We calculate the change in volume per atom, substitution energy and density of states near the Fermi level of 8 silicon-doped crystals with HSE06, using the unnamed code, and collect the results below.

```
crystal   crystal structure                      defect  change in volume (%)  substitution energy (eV)  DOS within 0.4 eV of the Fermi level (states/eV per atom)
Sc2C              CdI2 type  Si-doped, cell of 27 atoms                 4.345                       1.9                                                      0.585
Ta2GaC             P6_3/mmc  Si-doped, cell of 32 atoms                 3.118                       4.2                                                      0.321
YC2                  I4/mmm  Si-doped, cell of 24 atoms                 2.479                       1.8                                                      0.226
AlNi              CsCl type  Si-doped, cell of 32 atoms                 1.232                       2.2                                                      0.262
AlPt3            Cu3Au type  Si-doped, cell of 32 atoms                -0.169                       1.3                                                      0.465
BaCu4As2               R-3m  Si-doped, cell of 28 atoms                -0.173                       1.0                                                      0.165
AlAs              NiAs type  Si-doped, cell of 36 atoms                -0.234                       1.2                                                      0.131
Rh                      fcc  Si-doped, cell of 27 atoms                -0.333                      -1.9                                                      0.864
```

The table shows no clear relation between the density of states near the Fermi level and the change in volume per atom.

The defects carry no charge. Their energies assume that atoms are exchanged with the pure elements.